For 7 crystals of space group I4/mmm we calculated the lattice parameter a, minimum direct gap and effective hole mass with r2SCAN+rVV10 in the unnamed plane-wave code, and the results are in the table below. Unlike the other columns, the mean atomic mass needs no calculation beyond the formula.

| crystal | a (Å) | minimum direct gap (eV) | mean atomic mass (u) | hole mass (mₑ) |
|---|---|---|---|---|
| Li5BrCl4 | 3.654 | 6.84 | 25.6 | 1.002 |
| Li2Nb2PbO7 | 3.969 | 2.65 | 43.2 | 0.979 |
| ZnPb2F6 | 3.953 | 4.66 | 66.0 | 1.163 |
| TaNbAl2Pb4O12 | 5.575 | 1.45 | 67.4 | 0.481 |
| Zr2Pb3O7 | 4.142 | 2.42 | 76.3 | 0.554 |
| Ba3Lu2O6 | 4.279 | 2.85 | 78.0 | 1.816 |
| Pb3TeS2 | 4.361 | 0.40 | 135.6 | 0.153 |

The largest effective hole mass in the table belongs to Ba3Lu2O6 (1.816 mₑ), the smallest effective hole mass to Pb3TeS2 (0.153 mₑ). There is a rough trend that the minimum direct gap is larger where the effective hole mass is larger. The trend breaks for Ba3Lu2O6 and Li5BrCl4. Ba3Lu2O6 has an effective hole mass of 1.816 mₑ and Li5BrCl4 one of 1.002 mₑ, yet the minimum direct gap is 2.85 eV for Ba3Lu2O6 and 6.84 eV for Li5BrCl4, so smaller for Ba3Lu2O6.